The following table collects the defect formation energy and gap between filled and empty levels for 11 point defects in crystals that contain selenium. Every entry comes from a calculation with PBE+D3(BJ) in Quantum ESPRESSO 7.5.

```
crystal      crystal structure                                                                defect  defect formation energy (eV)  gap between filled and empty levels (eV)
Al2TeSe                    R3m                                          Se vacancy, cell of 27 atoms                          3.72                                     0.604
Ga3In5Se5S3                 Cm                            Se vacancy (site 4 of 5), cell of 31 atoms                          2.39                                     0.676
Sb2Te2Se                    P1                            Se vacancy (6-fold site), cell of 29 atoms                          1.91                                     0.047
Bi2Sb2Te5Se                R3m                  Sb vacancy (next to 3 Se and 3 Te), cell of 29 atoms                          1.86                                     0.000
Sn4SeS7                     Pm                             S vacancy (site 4 of 7), cell of 23 atoms                          1.76                                     0.421
SnSe2                CdI2 type  Sn vacancy, −1% biaxial strain in the (0001) plane, cell of 26 atoms                          1.76                                     0.087
Sb4Te5Se                    Cm                            Te vacancy (site 4 of 5), cell of 29 atoms                          1.50                                     0.140
Al4Te2SeS                 P3m1                            Al vacancy (site 1 of 4), cell of 31 atoms                          1.45                                     0.000
TeSe                    P3_221                                     Cu interstitial, cell of 25 atoms                          1.12                                     0.000
Bi2Sb2Se3S3                R3m                      Sb-on-S antisite (site 2 of 3), cell of 30 atoms                          1.09                                     0.000
BiSb5Te6Se3                 Cm                     Bi-on-Te antisite (site 3 of 6), cell of 30 atoms                          0.42                                     0.000
```

If we sort by defect formation energy, the Se vacancy in Al2TeSe comes out on top with 3.72 eV and the Bi-on-Te antisite in BiSb5Te6Se3 ends up last with 0.42 eV. Now compare defect formation energy with gap between filled and empty levels. On the whole, the crystals with a higher defect formation energy are also the ones whose gap between filled and empty levels is larger. A departure from this is found for the Sb vacancy in Bi2Sb2Te5Se and the Te vacancy in Sb4Te5Se. Although the defect formation energy of the Sb vacancy in Bi2Sb2Te5Se is higher (1.86 eV versus 1.50 eV), its gap between filled and empty levels is smaller (0.000 eV versus 0.140 eV). The 3 crystals that contain bismuth have a mean defect formation energy of 1.12 eV. For the others, the mean is 1.95 eV. Each defect is neutral, and any atom added or removed is exchanged with its pure element.